Each of the 10 crystals with the zinc-blende structure in the table has been treated with PBEsol in VASP 6.6.1, and the lattice parameter a, band gap and density given there are the results of these calculations.

```
crystal  a (Å)  band gap (eV)  density (g/cm³)
KCl       6.96           4.80             1.47
KI        7.86           3.93             2.27
CaSe      6.51           3.14             2.87
PbTe      7.21           0.62             5.94
TiSi      5.72           0.04             2.70
ZrB       5.24           0.00             4.70
SbP       6.21           0.00             4.24
WTe       6.03           0.00             9.43
GaIn      6.17           0.00             5.22
MnO       4.72           0.00             4.49
```

The table shows a general tendency for the lattice parameter a to rise with the band gap, even if individual crystals depart from it. The tendency is not without exceptions. Thus TiSi has a larger band gap than SbP (0.04 eV against 0.00 eV), yet its lattice parameter a is smaller: 5.72 Å compared with 6.21 Å. In general, the band gaps from PBEsol come out smaller than measured values.